## Point defects in crystals that contain platinum: defect formation energy and density of states near the Fermi level

Using Quantum ESPRESSO and PBE, the defect formation energy and density of states near the Fermi level were calculated for 10 point defects in crystals that contain platinum. The results are tabulated below.

| crystal | crystal structure | defect | defect formation energy (eV) | DOS within 0.4 eV of the Fermi level (states/eV per atom) |
|---|---|---|---|---|
| PtTe | R-3m | Te-on-Pt antisite, cell of 28 atoms | 0.46 | 0.5 |
| CaPt2 | cubic Laves | Ca vacancy, cell of 23 atoms | 2.33 | 0.5 |
| PtSn | NiAs type | Pt vacancy, cell of 31 atoms | 0.17 | 0.4 |
| Al3CuPt | P3m1 | Al-on-Pt antisite, cell of 30 atoms | 3.65 | 0.3 |
| LiMg2Pt | R-3m | Mg-on-Li antisite, +2% biaxial strain in the (111) plane, cell of 32 atoms | 0.36 | 0.4 |
| PtIrSi2 | P2_1/m | Pt vacancy, cell of 31 atoms | 2.58 | 0.2 |
| Pt2Rh | CdI2 type | Pt vacancy, +1.5% biaxial strain in the (0001) plane, cell of 26 atoms | 1.09 | 1.6 |
| PtW | P4/mmm | Pt vacancy, cell of 31 atoms | 2.46 | 0.7 |
| Hg4Pt | Im-3m | Pt vacancy, cell of 24 atoms | 1.20 | 0.3 |
| PtSi | Pnma | Pt vacancy, cell of 31 atoms | 0.35 | 0.3 |

Of all entries, the Al-on-Pt antisite in Al3CuPt shows the highest defect formation energy (3.65 eV). At the other end stands the Pt vacancy in PtSn, with 0.17 eV. In this set of crystals, the defect formation energy shows no clear dependence on the density of states near the Fermi level. The defect energies are for neutral defects, with atoms exchanged with the pure elements.